The following table holds results for 9 films with (001) faces, namely their surface energy, density of states near the Fermi level, mean nearest-neighbour distance and work function. These were computed with r2SCAN in the unnamed plane-wave code.

```
crystal,crystal structure,film,surface energy (J/m²),DOS within 0.2 eV of the Fermi level (states/eV per atom),mean nearest-neighbour distance (Å),work function (eV)
Ti(001),fcc,6.1 Å,1.79,2.2,2.794,3.942
Y(001),fcc,14.9 Å,1.00,2.0,3.508,2.686
Pd2Pt(001),I4/mmm,11.9 Å,1.74,1.8,2.751,5.031
Al2Co(001),I4/mmm,8.3 Å,1.83,1.0,2.473,3.202
IrO2(001),Pa-3,4.9 Å,2.01,0.8,1.909,5.516
RhGe(001),P2_13,9.7 Å,1.28,0.5,2.473,4.560
AlAs(001),rock salt,5.2 Å,0.38,0.4,2.513,5.137
Ta2NbC3(001),Immm,9.4 Å,3.51,0.3,2.162,3.956
Cu(001),fcc,14.3 Å,1.76,0.3,2.509,4.556
```

The mean nearest-neighbour distance mostly runs against the surface energy, so that a higher surface energy tends to come with a smaller mean nearest-neighbour distance. RhGe(001) and Ti(001) are one counterexample. The surface energy of Ti(001) (1.79 J/m²) is higher than that of RhGe(001) (1.28 J/m²), but the mean nearest-neighbour distance of Ti(001) (2.794 Å) is larger than that of RhGe(001) (2.473 Å). The two ends of the surface energy column are Ta2NbC3(001), whose value of 3.51 J/m² is the highest, and AlAs(001), whose value of 0.38 J/m² is the lowest.